### Lattice parameter a, maximum zone-centre phonon frequency without LO shift and density of crystals of the CsCl type

Calculations with PET-OMat-S in UPET give the lattice parameter a, maximum zone-centre phonon frequency without LO shift and density shown here. The set holds 7 crystals of the CsCl type. The mean atomic mass is not a calculated result. It follows from the formula.

\begin{tabular}{lrrrr}
\hline
crystal & mean atomic mass (u) & a (Å) & max. phonon at Γ, no LO shift (cm⁻¹) & density (g/cm³) \\
\hline
MnZn & 60.2 & 3.0081 & 225.10 & 7.34 \\
MnRh & 78.9 & 3.0295 & 216.62 & 9.43 \\
CoAg & 83.4 & 3.0682 & 207.18 & 9.59 \\
RbAu & 141.2 & 4.1966 & 60.46 & 6.35 \\
CoW & 121.4 & 3.0055 & 83.76 & 14.85 \\
BaCd & 124.9 & 4.2716 & 80.25 & 5.32 \\
TiFe & 51.9 & 2.9537 & 234.61 & 6.68 \\
\hline
\end{tabular}

BaCd has the largest lattice parameter a in the table, at 4.2716 Å. TiFe has the smallest lattice parameter a, at 2.9537 Å. As a rule, a larger lattice parameter a goes with a lower maximum zone-centre phonon frequency without LO shift. Some crystals may not follow it. Take MnRh and CoW. MnRh has the larger lattice parameter a, 3.0295 Å against 3.0055 Å. But its maximum zone-centre phonon frequency without LO shift is higher, 216.62 cm⁻¹ against 83.76 cm⁻¹. Compare MnZn with CoW. Their lattice parameter a values, 3.0081 Å and 3.0055 Å, nearly match. Their maximum zone-centre phonon frequency without LO shift values, 225.10 cm⁻¹ and 83.76 cm⁻¹, clearly do not.